## Calculated band gap, density and mean nearest-neighbour distance of crystals of space group P6_3/mmc

The table lists the band gap, density and mean nearest-neighbour distance of 8 crystals of space group P6_3/mmc. All values come from calculations with SCAN+rVV10 in VASP.

```
crystal	band gap (eV)	density (g/cm³)	mean nearest-neighbour distance (Å)
BN	4.67	2.35	1.44
BaO	2.35	5.20	2.61
YN	1.10	5.02	2.31
CdSe	0.59	5.86	2.64
LaN	0.57	5.98	2.47
TiAg3	0.00	9.14	2.86
MoC	0.00	8.66	2.19
Ti3Ag	0.00	6.24	2.80
```

- Of all entries, TiAg3 has the highest density (9.14 g/cm³) and BN the lowest density (2.35 g/cm³).
- The density and the band gap mostly run in opposite directions: a higher density usually comes with a smaller band gap.
- One exception involves BaO and YN. The density of BaO (5.20 g/cm³) exceeds that of YN (5.02 g/cm³), while its band gap (2.35 eV) is larger than that of YN (1.10 eV).